The following table gives work function and density of states near the Fermi level for 11 sheets that contain molybdenum. Each value is a calculated one. The method is rev-vdW-DF2, and the program is VASP 6.6.1.

| crystal | form | work function (eV) | DOS within 0.2 eV of the Fermi level (states/eV per atom) |
|---|---|---|---|
| ReMoSe4 | single layer | 4.603 | 0.426 |
| WMoTe4 | single layer | 4.649 | 0.185 |
| MoTe2 | 2 layers | 4.719 | 0.266 |
| ZrMoTe2Se2 | single layer | 4.988 | 0.493 |
| VMoTe4 | single layer | 5.118 | 0.680 |
| TaMoTe4 | single layer | 5.170 | 0.717 |
| TaMoSe4 | single layer | 5.624 | 0.606 |
| TaWMo2S8 | 2 layers | 5.972 | 0.312 |
| TaMoS4 | 2 layers | 6.186 | 0.493 |
| VMoS4 | 2 layers | 6.196 | 0.552 |
| TaMoO4 | single layer | 7.534 | 0.310 |

The lowest density of states near the Fermi level belongs to WMoTe4 (0.185 states/eV per atom). The highest belongs to TaMoTe4 (0.717 states/eV per atom). Knowing the work function of a crystal here says little about its density of states near the Fermi level. The work function of ReMoSe4 (4.603 eV) is close to that of WMoTe4 (4.649 eV). The density of states near the Fermi level is not. It is 0.426 states/eV per atom for ReMoSe4 and 0.185 states/eV per atom for WMoTe4.